Point defects in crystals that contain titanium compared by distance to the site's neighbours and substitution energy

For each of 9 point defects in crystals that contain titanium the table gives distance to the site's neighbours and substitution energy from r2SCAN+SOC calculations run in the unnamed plane-wave code.

```
crystal,crystal structure,defect,mean distance to neighbours (Å),substitution energy (eV)
Ti3In,P6_3/mmc,"Sn-doped, cell of 24 atoms",2.9352,-0.6
Ti5Si3,P6_3/mcm,"Hf-doped, cell of 48 atoms",2.6681,0.7
Ti2Sn,P6_3/mmc,"Bi-doped, cell of 36 atoms",2.9607,1.0
TiCr2,cubic Laves,"Nb-doped, cell of 24 atoms",2.8744,0.0
Ti2InN,P6_3/mmc,"Se-doped, cell of 32 atoms",2.3681,3.9
Ti2SbP,P6_3/mmc,"Ge-doped, cell of 32 atoms",2.7134,0.5
TiN,rock salt,"La-doped, cell of 54 atoms",2.3402,4.6
TiAlCu2,Heusler,"Zr-doped, cell of 32 atoms",2.6849,-0.1
PbTiO3,P4mm,"Li-doped, cell of 30 atoms",2.1652,8.3
```

Crystals with a higher substitution energy tend to have a smaller distance to the site's neighbours. The tendency fails for Bi-doped Ti2Sn compared with Zr-doped TiAlCu2. Its substitution energy is higher (1.0 eV against -0.1 eV), but its distance to the site's neighbours is larger (2.9607 Å against 2.6849 Å). The substitution energy is highest for Li-doped PbTiO3 (8.3 eV) and lowest for Sn-doped Ti3In (-0.6 eV). The energies refer to neutral defects and to atoms taken from or returned to the pure elements.